Calculations with rev-vdW-DF2 in VASP gave the mean nearest-neighbour distance, effective electron mass and minimum direct gap of 10 crystals of four elements. The table shows the results. The mean atomic mass comes from the chemical formula, not from the calculations.

```
crystal,structure,mean nearest-neighbour distance (Å),mean atomic mass (u),electron mass (mₑ),minimum direct gap (eV)
BaP2H4O4,Ccce,1.581,24.30,0.738,5.2
HgWSeO6,P-42_1m,1.841,62.16,1.121,2.3
GeSnI2F2,R-3m,2.772,80.52,0.549,2.0
MgGe2Sn3O6,P4mm,2.124,51.81,0.459,2.0
SrPbAsI,R3m,3.076,124.16,0.367,1.5
SrGaSiH,P3m1,2.113,46.61,0.272,1.1
MoTeN3F3,Cm,1.681,40.32,0.262,0.8
Ga2B2AsN3,P-6m2,1.815,34.75,0.177,0.7
SnPbTeS,Amm2,2.820,121.39,0.134,0.6
GeSnTeS,R3m,2.806,87.75,0.279,0.4
```

The effective electron mass is largest for HgWSeO6, at 1.121 mₑ. It is smallest for SnPbTeS, at 0.134 mₑ. The minimum direct gap and the effective electron mass tend to rise together. A larger minimum direct gap usually goes with a larger effective electron mass. An exception is MoTeN3F3. Its minimum direct gap of 0.8 eV is larger than the 0.4 eV of GeSnTeS. Its effective electron mass of 0.262 mₑ is smaller than the 0.279 mₑ of GeSnTeS. The 3 crystals that contain oxygen have a mean effective electron mass of 0.773 mₑ. The others have a mean of 0.291 mₑ.